## Point defects in crystals that contain boron: maximum gap near the Fermi level, change in volume per atom and distance to the site's neighbours

Calculated quantities: maximum gap near the Fermi level, change in volume per atom and distance to the site's neighbours. Set: 17 point defects in crystals that contain boron. Method: PBE. Program: Quantum ESPRESSO.

```
crystal,crystal structure,defect,max. gap near the Fermi level (eV),change in volume (%),mean distance to neighbours (Å)
LaBO3,P2_1/m,"N-doped, cell of 30 atoms",3.0,0.6,1.421
Ca3BN3,P4/mmm,"C-doped, cell of 28 atoms",1.2,-0.1,1.428
InBF4,Pnma,"O-doped, cell of 24 atoms",2.8,0.9,1.434
ScBO3,R-3c,16.7% N,2.1,2.4,1.445
B3AsN2,Cm,"Be-doped, cell of 36 atoms",0.6,0.2,1.622
CaPtB2O6,R-3,25% Si,2.0,3.7,1.623
BN,I-4m2,"25% Si, −2% biaxial strain in the (001) plane",3.0,7.8,1.705
CsBe2BO3F2,R32,"Ge-doped, cell of 36 atoms",3.4,2.8,1.782
BC2N,P222_1,12.5% S,1.6,5.2,1.800
Al2B3PN4,Imm2,6.67% Si,0.9,1.5,1.808
B3PN2,Cm,"Ge-doped, cell of 36 atoms",0.5,4.3,1.841
Na3BP2,P2_1/c,"Ge-doped, cell of 24 atoms",1.3,1.6,1.952
GaB2P3,I-4m2,"S-doped, cell of 30 atoms",0.5,-0.1,2.063
AlB2SbP2,P3m1,"Ge-doped, cell of 24 atoms",0.3,-2.8,2.113
B2SbAs,P-4m2,10% Ge,0.8,0.0,2.138
Al2GaBP4,Pm,"Te-doped, cell of 32 atoms",0.9,2.2,2.315
AlBAs2,R3m,"Ge-doped, cell of 28 atoms",0.2,4.2,2.572
```

The largest maximum gap near the Fermi level in the table belongs to Ge-doped CsBe2BO3F2 (3.4 eV), the smallest to Ge-doped AlBAs2 (0.2 eV). On the whole, distance to the site's neighbours decreases as maximum gap near the Fermi level increases. Entries with a larger maximum gap near the Fermi level mostly show a smaller distance to the site's neighbours. The tendency does not hold for Ge-doped CsBe2BO3F2 compared with C-doped Ca3BN3. Although the maximum gap near the Fermi level of Ge-doped CsBe2BO3F2 is larger (3.4 eV against 1.2 eV), its distance to the site's neighbours, 1.782 Å, is larger than the 1.428 Å of C-doped Ca3BN3.